Crystals of space group Pn-3m that contain carbon: density and lattice parameter a

I ran PBE calculations in VASP for 6 crystals of space group Pn-3m that contain carbon. The table gives their density and lattice parameter a. The mean atomic mass column comes straight from the formula, not from any calculation.

| crystal | density (g/cm³) | mean atomic mass (u) | a (Å) |
|---|---|---|---|
| B3C2 | 2.98 | 11 | 3.98 |
| GaC2 | 3.48 | 31 | 4.47 |
| SnC2 | 4.24 | 48 | 4.82 |
| NbC2 | 3.83 | 39 | 4.67 |
| Sn2C | 6.25 | 83 | 5.10 |
| Sn2C3 | 5.85 | 55 | 5.37 |

Crystals with a higher density mostly have a larger lattice parameter a as well. It is a tendency, not a strict rule. Compare Sn2C with Sn2C3. Sn2C has the higher density of the two, 6.25 g/cm³ against 5.85 g/cm³. Its lattice parameter a is still smaller, 5.10 Å against 5.37 Å.